r2SCAN calculations in VASP 6.6.1 give the band gap and ionisation energy shown below for 17 films that contain arsenic. These calculations use structures relaxed with LDA.

| crystal | crystal structure | film | band gap (eV) | ionisation energy (eV) |
|---|---|---|---|---|
| Al2AsP(11-20) | P3m1 | 7.8 Å | 2.1 | 5.953 |
| GaAl3As4(010) | Cm | 4.0 Å | 2.3 | 5.924 |
| GaAlAs2(010) | Cm | 4.0 Å | 2.2 | 5.877 |
| AlGa4As3P2(11-20) | R3m | 3.9 Å | 2.0 | 5.630 |
| AlGa4As5(010) | Cm | 4.0 Å | 1.9 | 5.527 |
| AlInAsP(11-20) | R3m | 10.1 Å | 1.1 | 5.413 |
| B3SbAsP(11-20) | P3m1 | 6.8 Å | 0.5 | 5.255 |
| Ga2In2As3P(11-20) | R3m | 10.2 Å | 1.1 | 5.163 |
| In3As2P(010) | Imm2 | 19.0 Å | 1.0 | 5.148 |
| GaAs(10-10) | – | 10 Å, As at the surface | 1.4 | 5.123 |
| PdAs2(001) | Pa-3 | 6.0 Å | 0.2 | 5.054 |
| GaIn2AsP2(010) | Imm2 | 6.1 Å | 0.6 | 5.033 |
| In3SbAsP(100) | Imm2 | 8.6 Å | 1.0 | 4.865 |
| In5Sb3As2(110) | – | 11 Å, As at the surface | 0.8 | 4.828 |
| CuAsS(100) | Pnma | 5.6 Å | 0.5 | 4.586 |
| Ga3SbAs2(10-10) | – | 10 Å, Sb at the surface | 0.4 | 4.257 |
| SrAgAs(11-20) | P6_3/mmc | 8.9 Å | 0.6 | 3.699 |

The ionisation energy spans from 3.699 eV for SrAgAs(11-20) to 5.953 eV for Al2AsP(11-20). Crystals whose ionisation energy is higher tend to have a larger band gap as well. Compared with In3SbAsP(100), B3SbAsP(11-20) has a higher ionisation energy (5.255 eV, 4.865 eV) and still a smaller band gap (0.5 eV, 1.0 eV). Crystals that contain aluminium (6 in all) average 5.721 eV in ionisation energy, against 4.819 eV for the remaining ones. With almost equal ionisation energies of 5.123 eV and 5.054 eV, GaAs(10-10) and PdAs2(001) still differ clearly in band gap: 1.4 eV against 0.2 eV.